The table lists the volume per atom and density of 8 crystals of three elements, calculated with PW91 in VASP 6.6.1. Mean atomic masses come from the chemical formulas, not from the calculations.

```
crystal                   volume per atom (Å³)  density (g/cm³)  mean atomic mass (u)
Sr3SnO (Pm-3m)                           27.64             4.78                  79.5
LaRhGe3 (I4mm)                           20.28             7.53                  91.9
SrAuSi3 (I4mm)                           19.83             6.18                  73.8
TlCu2S2 (I4/mmm)                         19.09             6.88                  79.1
BaTiO3 (Amm2)                            13.47             5.75                  46.6
KNbO3 (cubic perovskite)                 13.03             4.59                  36.0
Li3BrO (Pm-3m)                           12.59             3.08                  23.3
BPO4 (I-4)                               11.00             2.66                  17.6
```

Crystals with a higher mean atomic mass tend to have a higher density, though not in every case. Sr3SnO has a higher mean atomic mass than SrAuSi3 (79.5 u against 73.8 u). Its density, at 4.78 g/cm³, is nevertheless lower than the 6.18 g/cm³ of SrAuSi3. Because density is the mean atomic mass divided by the volume per atom, the larger volume per atom of Sr3SnO decides the comparison. It is 27.64 Å³, against 19.83 Å³ for SrAuSi3, so Sr3SnO is the less dense of the two in spite of its heavier atoms. LaRhGe3 has the highest density in the table (7.53 g/cm³). The lowest belongs to BPO4 (2.66 g/cm³). For Sr3SnO and TlCu2S2, the mean atomic mass is close, at 79.5 u and 79.1 u. The density, at 4.78 g/cm³ and 6.88 g/cm³, is not. Averaged over the 5 crystals that contain oxygen, the density is 4.17 g/cm³, against 6.86 g/cm³ for the rest.